# Debye temperature and isotopically pure lattice thermal conductivity at 300 K of crystals of three elements

The following Debye temperature and isotopically pure lattice thermal conductivity at 300 K values were obtained from UPET calculations with PET-OMat-S. The set comprised 9 crystals of three elements.

| crystal | structure | elastic Debye temperature (K) | lattice thermal conductivity at 300 K, single isotopes (W/(m K)) |
|---|---|---|---|
| Cd4TeSe3 | P-43m | 176.16 | 5.45 |
| MgHg2S3 | Imm2 | 200.15 | 1.37 |
| In3Sb2P | Imm2 | 213.46 | 8.76 |
| Ga2InSb3 | Imm2 | 218.44 | 10.50 |
| CsMg4P3 | P4/mmm | 298.47 | 3.07 |
| ScInN2 | R3m | 411.15 | 62.51 |
| Al2AsP | P-4m2 | 444.11 | 53.49 |
| GaInO3 | P6_3/mmc | 488.62 | 16.90 |
| Al3P2N | Imm2 | 605.53 | 39.35 |

A higher isotopically pure lattice thermal conductivity at 300 K mostly went together with a higher Debye temperature. The trend did not hold for In3Sb2P compared with CsMg4P3. Although In3Sb2P had the higher isotopically pure lattice thermal conductivity at 300 K (8.76 W/(m K) versus 3.07 W/(m K)), its Debye temperature (213.46 K) was lower than that of CsMg4P3 (298.47 K). The tendency likewise did not hold for ScInN2 and GaInO3. The isotopically pure lattice thermal conductivity at 300 K of ScInN2 was higher at 62.51 W/(m K), compared with 16.90 W/(m K) for GaInO3, while its Debye temperature was lower, at 411.15 K compared with 488.62 K. The upper end of the isotopically pure lattice thermal conductivity at 300 K range was 62.51 W/(m K), for ScInN2. The lower end was 1.37 W/(m K), for MgHg2S3.